Table of minimum direct gaps for crystals of space group C2/m

We calculated the minimum direct gaps of 8 crystals of space group C2/m with MS2. The runs were done in GPAW 26.7.0. The table shows the results. Before these calculations, the structures were relaxed with r2SCAN. Mean atomic mass is fixed by the formula. It is not an output of the calculations.

| crystal | minimum direct gap (eV) | mean atomic mass (u) |
|---|---|---|
| Ca2TaBiO6 | 2.52 | 56.6 |
| ZrTiSn2S8 | 0.57 | 52.7 |
| AlInCu2O4 | 1.15 | 41.6 |
| Si3Ge | 1.26 | 39.2 |
| Nb2O5 | 3.02 | 38.0 |
| AlGaCu2O4 | 1.50 | 36.0 |
| Zr2Al2O7 | 3.94 | 31.7 |
| C | 5.11 | 12.0 |

Crystals with a higher mean atomic mass mostly have a smaller minimum direct gap. Ca2TaBiO6 is an exception. Its mean atomic mass is higher than that of AlInCu2O4 (56.6 u against 41.6 u). But its minimum direct gap is larger: 2.52 eV against 1.15 eV. The largest value of the minimum direct gap is 5.11 eV, for C. The smallest is 0.57 eV, for ZrTiSn2S8.